### Band gap, effective hole mass and effective electron mass of crystals that contain sulfur

The values below are calculated with r2SCAN+rVV10 in VASP and cover the band gap, effective hole mass and effective electron mass of 10 crystals that contain sulfur. The calculations start from structures relaxed with r2SCAN+D3(BJ). Unlike the other columns, the mean atomic mass comes directly from the formula rather than from the calculations.

\begin{tabular}{lrrrr}
\hline
crystal & band gap (eV) & hole mass (mₑ) & mean atomic mass (u) & electron mass (mₑ) \\
\hline
SiGeS4 (Pccm) & 2.49 & 1.8 & 38.2 & 0.83 \\
SiGeS4 (Pbcm) & 2.45 & 1.6 & 38.2 & 0.86 \\
Mo3TeSeS4 (Cm) & 0.92 & 0.9 & 69.2 & 0.63 \\
Hf4TiSnS12 (P-1) & 0.58 & 0.8 & 70.3 & 0.70 \\
InS (P6\_3/mmc) & 1.26 & 0.3 & 73.4 & 0.18 \\
SnSeS (Cm) & 1.04 & 0.4 & 76.6 & 0.37 \\
Mo2Se3S (P-3m1) & 0.65 & 1.0 & 76.8 & 0.64 \\
SbSBr (Pnma) & 1.94 & 0.7 & 77.9 & 0.41 \\
Bi2Sb2TeSe2S3 (Pm) & 0.53 & 0.5 & 104.3 & 0.17 \\
Hf2Se3S (Pm) & 0.83 & 0.3 & 104.3 & 0.49 \\
\hline
\end{tabular}

Crystals with a larger effective electron mass tend to have a larger effective hole mass as well, although the trend is not strict. Hf2Se3S departs from this trend: its effective electron mass is larger than that of Bi2Sb2TeSe2S3 (0.49 mₑ against 0.17 mₑ), yet its effective hole mass is smaller (0.3 mₑ against 0.5 mₑ).